Computed maximum zone-centre phonon frequency without LO shift, elastic constant C33, density and elastic constant C13 of crystals that contain indium

Below are the maximum zone-centre phonon frequency without LO shift, elastic constant C33, density and elastic constant C13 of 10 crystals that contain indium, all calculated with PBEsol in VASP 6.6.1.

```
crystal     structure  max. phonon at Γ, no LO shift (cm⁻¹)  C33 (GPa)  density (g/cm³)  C13 (GPa)
Ti2InN3         P-3m1                                 581.9     425.16            6.716     146.75
GaInCu2O4        R-3m                                 724.3     412.91            6.338     110.91
ScGa2InO6        P3m1                                 708.8     278.29            5.673     105.57
ZnIn2SnO6          R3                                 608.1     206.67            6.998     102.32
Al2InAsN2       I-4m2                                 558.8     168.70            4.815     100.97
Y2AlInN4          R3m                                 616.6     361.45            6.296      96.34
InAgS2           R-3m                                 256.6     109.68            6.216      62.91
In2BSb3         I-4m2                                 451.6      86.58            5.905      42.21
Al4InAs3P2        R3m                                 431.9     143.22            3.700      39.93
ZnIn2S4           I-4                                 324.9      54.25            4.292      27.18
```

The highest maximum zone-centre phonon frequency without LO shift belongs to GaInCu2O4 (724.3 cm⁻¹), while InAgS2 has the lowest (256.6 cm⁻¹). There is a tendency for a higher elastic constant C33 to come with a higher maximum zone-centre phonon frequency without LO shift. Against this, Ti2InN3 has a higher elastic constant C33 than ScGa2InO6 (425.16 GPa against 278.29 GPa), while its maximum zone-centre phonon frequency without LO shift is lower: 581.9 cm⁻¹ against 708.8 cm⁻¹.